Below are the maximum gap near the Fermi level, distance to the site's neighbours and change in volume per atom of 16 antimony-doped crystals that contain carbon. They were calculated, not measured. The method was PBEsol, and the program was VASP 6.6.1.

```
crystal	crystal structure	defect	max. gap near the Fermi level (eV)	mean distance to neighbours (Å)	change in volume (%)
GeCS4	I-4	Sb-doped, cell of 30 atoms	0.7	2.55	2.61
Al2CS	R3m	Sb-doped, cell of 28 atoms	1.0	2.55	3.47
HfC	P6_3mc	Sb-doped, cell of 32 atoms	0.4	2.41	9.00
SiSnC2	P3m1	Sb-doped, cell of 32 atoms	0.5	2.17	2.45
SnC	P3m1	Sb-doped, cell of 30 atoms	0.6	2.16	0.66
HfSiC2	P3m1	Sb-doped, cell of 32 atoms	0.8	2.15	2.63
SiPbC2	P-4m2	Sb-doped, cell of 32 atoms	1.0	2.15	-0.48
Si3SnC4	P3m1	Sb-doped, cell of 32 atoms	0.9	2.12	2.87
Si5SnC6	R3	Sb-doped, cell of 48 atoms	2.2	2.11	0.11
Si7SnC8	Cm	Sb-doped, cell of 32 atoms	1.5	2.09	2.86
SiC	wurtzite	Sb-doped, cell of 36 atoms	2.1	2.09	2.70
TiSi4C5	R3m	Sb-doped, cell of 40 atoms	1.5	2.08	2.29
Si4GeC5	P3m1	Sb-doped, cell of 40 atoms	1.5	2.06	1.57
GeC3O8	C2	Sb-doped, cell of 24 atoms	2.4	2.03	20.60
C	diamond	Sb-doped, +0.5% biaxial strain in the (111) plane, cell of 32 atoms	3.0	1.92	4.67
Sr2SiCN4	C2/m	Sb-doped, cell of 32 atoms	1.1	1.91	0.11
```

A similar distance to the site's neighbours does not imply a similar maximum gap near the Fermi level. Sb-doped Si3SnC4 has 2.12 Å and Sb-doped Si5SnC6 has 2.11 Å. The maximum gaps near the Fermi level are 0.9 eV and 2.2 eV. In most pairs of crystals, the one with the larger distance to the site's neighbours has the smaller maximum gap near the Fermi level.

Sb-doped Si5SnC6 and Sb-doped Sr2SiCN4 go against this tendency. Sb-doped Si5SnC6 has the larger distance to the site's neighbours, 2.11 Å against 1.91 Å. Yet its maximum gap near the Fermi level is larger, 2.2 eV against 1.1 eV. The mean distance to the site's neighbours is 2.09 Å for the 10 crystals that contain silicon. For the rest it is 2.27 Å.